Here are the calculated degree of spin polarisation near the Fermi level and density of states near the Fermi level for 8 crystals of two elements, obtained with MS2 in GPAW. Structure relaxation was done earlier, with PBE. The mean atomic mass column comes from the formula, not from the calculations.

```
crystal  structure  degree of spin polarisation (%)  mean atomic mass (u)  DOS within 0.2 eV of the Fermi level (states/eV per atom)
CoO      rock salt                            71.76                  37.5                                                      2.207
MnP           Pnma                            53.61                  43.0                                                      0.441
AlFe3        Fm-3m                            55.73                  48.6                                                      1.033
Fe3Si        Fm-3m                            56.43                  48.9                                                      0.793
MnFe     CsCl type                            50.30                  55.4                                                      0.857
Co2Cu    CdI2 type                            57.23                  60.5                                                      0.756
FeSe     NiAs type                            37.78                  67.4                                                      0.993
CoMo2     fluorite                            18.81                  83.6                                                      0.952
```

The degree of spin polarisation near the Fermi level is highest for CoO (71.76 %) and lowest for CoMo2 (18.81 %). There is a tendency for the degree of spin polarisation near the Fermi level to be lower in crystals whose mean atomic mass is higher. Compare Co2Cu with MnP: mean atomic mass 60.5 u against 43.0 u, degree of spin polarisation near the Fermi level 57.23 % against 53.61 %. The mean atomic mass of Co2Cu is higher, and still its degree of spin polarisation near the Fermi level is higher.